### Computed values for crystals of three elements: density and mean nearest-neighbour distance

The table covers 9 crystals of three elements. Its columns give the density and mean nearest-neighbour distance, as calculated with SOGGA in VASP. The mean atomic mass is not a calculated result. It follows from the chemical formula.

\begin{tabular}{lrrr}
\hline
crystal & density (g/cm³) & mean nearest-neighbour distance (Å) & mean atomic mass (u) \\
\hline
TeSeO6 (R-3) & 6.0 & 1.8273 & 37.8 \\
W3SiO8 (Immm) & 9.7 & 1.8554 & 59.0 \\
WSO2 (P4/mmm) & 6.1 & 2.0085 & 62.0 \\
BaMo2O6 (P-31m) & 5.2 & 2.0365 & 47.2 \\
Zr4CN2 (I-4m2) & 7.0 & 2.2428 & 57.8 \\
MnAlRe (I4mm) & 11.8 & 2.4874 & 89.4 \\
Nb5VNi2 (P-4m2) & 8.6 & 2.5333 & 79.1 \\
GaInSb2 (P-4m2) & 5.7 & 2.6955 & 107.0 \\
MgHgTe2 (P-4m2) & 5.9 & 2.7873 & 120.0 \\
\hline
\end{tabular}

The mean nearest-neighbour distance ranges from 1.8273 Å for TeSeO6 to 2.7873 Å for MgHgTe2. Most crystals with a higher mean atomic mass also show a larger mean nearest-neighbour distance. Compare W3SiO8 and BaMo2O6. The mean atomic mass is 59.0 u for W3SiO8 and 47.2 u for BaMo2O6. The mean nearest-neighbour distance is 1.8554 Å for W3SiO8 and 2.0365 Å for BaMo2O6. So W3SiO8 has the higher mean atomic mass but the smaller mean nearest-neighbour distance.